# Crystals that contain zinc, formation energy, volume per atom, density and band gap from calculation

Table contents: formation energy, volume per atom, density and band gap of 6 crystals that contain zinc, from rVV10 calculations performed with the unnamed code.

```
crystal,formation energy (eV/atom),volume per atom (Å³),density (g/cm³),band gap (eV)
Mg2ZnSn5O8 (Pmm2),-1.64,17.316,5.01,1.334
MgZn2Sn5O8 (Pmm2),-1.48,17.381,5.23,1.369
Zn3Sn5O8 (P4mm),-1.31,17.354,5.49,1.321
Ti4ZnPbN2 (P-6m2),-0.94,14.498,7.04,0.000
ZnSi4PbN2 (P-6m2),0.22,17.081,5.02,0.000
ZnGe4PbN2 (P-6m2),0.34,18.375,6.68,0.000
```

The band gap averages 0.000 eV over the 3 entries that contain lead and 1.341 eV over all other entries. The data show a general trend of formation energy falling with increasing band gap. MgZn2Sn5O8 deviates from this trend: its band gap (1.369 eV) exceeds that of Mg2ZnSn5O8 (1.334 eV), yet its formation energy (-1.48 eV/atom) is higher than that of Mg2ZnSn5O8 (-1.64 eV/atom).